Listed below are the formation energy, mean nearest-neighbour distance and density of 8 crystals of space group Amm2, as calculated with r2SCAN in GPAW 26.7.0.

```
crystal      formation energy (eV/atom)  mean nearest-neighbour distance (Å)  density (g/cm³)
La2BC3                           -0.244                                1.778            5.000
KNbO3                            -2.807                                2.051            4.589
Ba2NbBiO6                        -2.602                                2.136            6.583
MnFeNi9Pt                        -0.117                                2.485           10.139
VMoSi3Ge                         -0.318                                2.581            6.223
In4SbP3                          -0.304                                2.589            5.026
W2Mo2Si5Ge3                      -0.217                                2.607            9.038
Pb7C                              0.467                                2.701            9.249
```

Values of the density range from 4.589 g/cm³ for KNbO3 to 10.139 g/cm³ for MnFeNi9Pt. A broad positive relation between density and formation energy is seen: the crystals with a higher density mostly show a higher formation energy. One deviation is seen for Ba2NbBiO6 compared with La2BC3: the density is higher for Ba2NbBiO6 (6.583 g/cm³) than for La2BC3 (5.000 g/cm³), whereas the formation energy of Ba2NbBiO6 (-2.602 eV/atom) is lower than that of La2BC3 (-0.244 eV/atom).